# Table of minimum direct gaps for crystals that contain gallium

Below are the minimum direct gaps of 14 crystals that contain gallium. The values come from HSE06@PBE calculations done in GPAW 26.7.0, not from measurement. The geometries used here come from an earlier relaxation with r2SCAN. The mean atomic mass is not a result of the calculations. It follows directly from the formula.

| crystal | structure | mean atomic mass (u) | minimum direct gap (eV) |
|---|---|---|---|
| Ga4Cl7 | R-3m | 48 | 4.1 |
| AlGa4As5 | I-4 | 68 | 1.5 |
| Ga3InAs4 | I-42m | 78 | 0.9 |
| Ga2AsP | R3m | 61 | 1.8 |
| GaF3 | R-3c | 32 | 7.5 |
| AlGaAsP | P3m1 | 51 | 2.0 |
| GaInS3 | R3c | 56 | 1.3 |
| AlGa2As2P | Cm | 58 | 2.1 |
| Al3Ga2In3N8 | Pm | 42 | 2.3 |
| Ga3InN4 | I-42m | 48 | 2.1 |
| GaAs | zinc blende | 72 | 1.2 |
| Ga6Sb2AsP3 | C2 | 69 | 1.1 |
| AlGaAsP | Pmm2 | 51 | 2.1 |
| AlGa3In2P6 | P3m1 | 54 | 1.5 |

In most cases, the crystal with the higher mean atomic mass has the smaller minimum direct gap. Against the tendency, the minimum direct gap of Ga2AsP is larger than that of GaInS3 (1.8 eV against 1.3 eV), even though Ga2AsP has the higher mean atomic mass (61 u against 56 u). Comparing AlGa2As2P with AlGaAsP (P3m1) gives another case of this kind. The mean atomic mass is higher for AlGa2As2P, 58 u against 51 u for AlGaAsP (P3m1), but the minimum direct gap of AlGa2As2P, at 2.1 eV, is larger than the 2.0 eV found for AlGaAsP (P3m1). Of all entries, GaF3 has the largest minimum direct gap (7.5 eV), while Ga3InAs4 has the smallest (0.9 eV).